# Calculated density of states near the Fermi level, volume per atom and density of crystals that contain gallium

We calculate the density of states near the Fermi level, volume per atom and density of 6 crystals that contain gallium with HSE06 in the unnamed code, and the following table reports the results. The mean atomic mass does not come from the calculations. It follows directly from the formula.

| crystal | structure | DOS within 0.2 eV of the Fermi level (states/eV per atom) | mean atomic mass (u) | volume per atom (Å³) | density (g/cm³) |
|---|---|---|---|---|---|
| GaSb | rock salt | 0.50 | 95.7 | 23.573 | 6.744 |
| GaBi | rock salt | 0.51 | 139.4 | 26.012 | 8.896 |
| MnGa4 | Im-3m | 0.29 | 66.8 | 17.421 | 6.364 |
| Ga3AsN2 | I-4m2 | 0.05 | 52.0 | 14.567 | 5.930 |
| GaP | rock salt | 0.46 | 50.3 | 16.718 | 5.001 |
| GaAs | rock salt | 0.49 | 72.3 | 18.924 | 6.346 |

A higher density of states near the Fermi level tends to go with a larger volume per atom in this table. One exception concerns GaP and MnGa4: GaP has the higher density of states near the Fermi level, 0.46 states/eV per atom compared with 0.29 states/eV per atom, but its volume per atom, 16.718 Å³, is smaller than the 17.421 Å³ of MnGa4.